**Table of crystals that contain phosphorus with their volume per atom and elastic constant C33**

For 10 crystals that contain phosphorus, the table gives the volume per atom and elastic constant C33 that PET-OMat-S+D3(BJ) calculations in UPET 0.3.1 yield.

| crystal | volume per atom (Å³) | C33 (GPa) |
|---|---|---|
| In4As3P (R3m) | 27.815 | 104.6 |
| In2AsP (R3m) | 27.047 | 110.0 |
| Mg2PBr (R3m) | 26.431 | 39.6 |
| In8As7P (R3) | 25.467 | 86.5 |
| LuCuPI (P3m1) | 25.091 | 69.6 |
| Al3As2P (P6_3mc) | 21.895 | 158.5 |
| InBSbP (P3m1) | 21.555 | 185.3 |
| Al3Ga3AsP5 (P3m1) | 20.649 | 175.2 |
| Al2GaP3 (P3m1) | 20.227 | 170.3 |
| PF5 (I4/m) | 12.430 | 188.0 |

In most cases, a crystal with a larger volume per atom shows a lower elastic constant C33. Compare In2AsP with LuCuPI: the volume per atom is 27.047 Å³ for In2AsP and 25.091 Å³ for LuCuPI, while the elastic constant C33 is 110.0 GPa and 69.6 GPa. So the crystal with the larger volume per atom here has the higher elastic constant C33. The lowest elastic constant C33 belongs to Mg2PBr (39.6 GPa), the highest elastic constant C33 to PF5 (188.0 GPa).